Results for films that contain aluminium: minimum direct gap and electron affinity

Below are minimum direct gap and electron affinity of 8 films that contain aluminium, all computed with HSEsol using VASP. Relaxation of the structures was done earlier with PBE.

| crystal | crystal structure | film | minimum direct gap (eV) | electron affinity (eV) |
|---|---|---|---|---|
| AlGa2As3(100) | I-4m2 | 10.2 Å | 1.861 | 4.099 |
| AlAs(110) | zinc blende | 8.1 Å | 2.302 | 4.083 |
| AlGaSbAs(11-20) | P3m1 | 8.5 Å | 1.733 | 3.786 |
| AlCuS2(110) | I-42d | 7.6 Å | 3.111 | 3.562 |
| Al2CS(11-20) | R3m | 6.9 Å | 1.928 | 3.496 |
| AlIn2As3(11-20) | P3m1 | 4.3 Å | 2.424 | 3.452 |
| MgAlGaO4(11-20) | R3m | 6.3 Å | 4.048 | 3.318 |
| Al2O3(100) | C2/m | 11.6 Å | 6.118 | 2.302 |

AlGa2As3(100) shows the largest electron affinity here (4.099 eV), while Al2O3(100) shows the smallest (2.302 eV). Crystals whose electron affinity is larger tend to have a smaller minimum direct gap.

This does not hold for AlGa2As3(100) and AlGaSbAs(11-20). Although AlGa2As3(100) has the larger electron affinity (4.099 eV against 3.786 eV), its minimum direct gap of 1.861 eV is larger than the 1.733 eV of AlGaSbAs(11-20). The 4 crystals that contain arsenic have a mean electron affinity of 3.855 eV, the others one of 3.170 eV.